**Table of effective electron mass, elastic constant C13 and Young's modulus for crystals that contain oxygen**

None of the values in this table are measured. The effective electron mass, elastic constant C13 and Young's modulus of these 13 crystals that contain oxygen come from PBEsol calculations carried out in the unnamed code.

| crystal | electron mass (mₑ) | C13 (GPa) | Young's modulus (GPa) |
|---|---|---|---|
| CaInAsO (P6_3mc) | 0.126 | 36.55 | 77.4 |
| Mg2ZnCdO4 (P3m1) | 0.227 | 91.80 | 94.1 |
| MgZnGeSnO6 (R3) | 0.250 | 79.85 | 170.6 |
| Ga2CdO4 (I-4) | 0.255 | 69.81 | 71.7 |
| CaZnO2 (R-3m) | 0.328 | 90.81 | 139.6 |
| LaAl2GaO6 (R3) | 0.374 | 101.53 | 233.7 |
| KLiO (I4/mmm) | 0.491 | 17.87 | 26.9 |
| KLi2AsO4 (I-42m) | 0.537 | 34.44 | 82.1 |
| SrZrAl2O6 (P4/mmm) | 0.593 | 110.98 | 345.9 |
| Ba3Bi2O6 (I4/mmm) | 0.610 | 35.17 | 86.7 |
| Sc2AgAuO4 (P-6m2) | 0.662 | 104.08 | 114.1 |
| CaTi2PbO6 (P4mm) | 0.713 | 80.77 | 126.8 |
| HfO2 (P4_2/nmc) | 0.855 | 73.14 | 187.3 |

The elastic constant C13 runs from 17.87 GPa for KLiO up to 110.98 GPa for SrZrAl2O6. In most cases, going to a crystal with a higher elastic constant C13 also brings a higher Young's modulus. Mg2ZnCdO4 and HfO2 run against this: Mg2ZnCdO4 has the higher elastic constant C13 (91.80 GPa against 73.14 GPa), yet its Young's modulus is lower (94.1 GPa against 187.3 GPa).